For 8 crystals that contain nitrogen, the mean nearest-neighbour distance and density were calculated with r2SCAN+rVV10, using the unnamed plane-wave code. The table collects the results. The mean atomic mass in the table follows from the formula alone and needs no calculation.

| crystal | mean atomic mass (u) | mean nearest-neighbour distance (Å) | density (g/cm³) |
|---|---|---|---|
| In2IN (P-6m2) | 92.64 | 2.57 | 5.50 |
| In2Sb3As4N3 (P3m1) | 78.05 | 2.26 | 6.24 |
| Sc3AlN4 (R-3m) | 27.23 | 2.18 | 4.29 |
| Al3GaP2N2 (P3m1) | 30.08 | 2.06 | 3.28 |
| HfZnN2 (P3m1) | 67.97 | 2.02 | 9.44 |
| AlIn2N3 (Cmc2_1) | 49.77 | 2.02 | 6.10 |
| B3PN2 (Cmcm) | 15.24 | 1.53 | 2.25 |
| PdN2O6 (P2_1/c) | 25.60 | 1.33 | 3.63 |

In general, the mean atomic mass is higher where the density is higher, though not in every case. Compare HfZnN2 with In2IN: a higher density for HfZnN2 (9.44 g/cm³ against 5.50 g/cm³) comes with a lower mean atomic mass (67.97 u against 92.64 u). Volume per atom: 27.97 Å³ for In2IN, 11.96 Å³ for HfZnN2. This explains why In2IN is less dense than HfZnN2 even with the heavier atoms, because density is mass per atom divided by volume per atom. The highest density belongs to HfZnN2 (9.44 g/cm³), the lowest density to B3PN2 (2.25 g/cm³).